# Worked example on crystals of three elements: shear modulus and mean nearest-neighbour distance

We calculated the shear modulus and mean nearest-neighbour distance for 18 crystals of three elements with GFN1-xTB in tblite. The results are given in the table.

| crystal | shear modulus (GPa) | mean nearest-neighbour distance (Å) |
|---|---|---|
| Al5InP6 (P31m) | 33.4 | 2.4139 |
| Si2Ge7Sn (Imm2) | 34.2 | 2.4828 |
| B4PN3 (P-43m) | 240.7 | 1.6675 |
| AlGa5As6 (C222) | 27.6 | 2.4679 |
| SiGe4Sn5 (Cm) | 23.1 | 2.5269 |
| V4C3N (Pm-3m) | 112.4 | 2.0529 |
| MgGa2O4 (Imma) | 57.5 | 1.9233 |
| NaCdC12 (P6/mmm) | 64.4 | 1.6676 |
| Si5Sn2Pb (Pm) | 27.4 | 2.4667 |
| Cu2HgBr4 (I-42m) | 7.4 | 2.5198 |
| Cu3AgCl4 (P-43m) | 10.1 | 2.4130 |
| ScIn5N6 (P31m) | 27.1 | 2.0739 |
| Al2GaAs3 (Imm2) | 28.6 | 2.4284 |
| NaAg3Cl4 (P-43m) | 3.0 | 2.5648 |
| B4P3N (Pm-3m) | 130.5 | 2.1143 |
| Al7As6P (R3) | 29.3 | 2.3953 |
| In3AsP2 (P6_3mc) | 21.4 | 2.5898 |
| Ru3PbO8 (Cmmm) | 36.9 | 1.9513 |

Crystals with a larger mean nearest-neighbour distance mostly had a lower shear modulus, though the tendency was not strict. For Si2Ge7Sn compared with ScIn5N6, the tendency was reversed. The mean nearest-neighbour distance was 2.4828 Å against 2.0739 Å, while the shear modulus was 34.2 GPa against 27.1 GPa, so Si2Ge7Sn had the larger mean nearest-neighbour distance and still the higher shear modulus. Another departure appeared when AlGa5As6 was compared with Cu3AgCl4. Although AlGa5As6 had a larger mean nearest-neighbour distance (2.4679 Å versus 2.4130 Å), the shear modulus we obtained for it, 27.6 GPa, was higher than that of Cu3AgCl4, which was 10.1 GPa. The mean nearest-neighbour distance was largest for In3AsP2 and smallest for B4PN3, with values of 2.5898 Å and 1.6675 Å.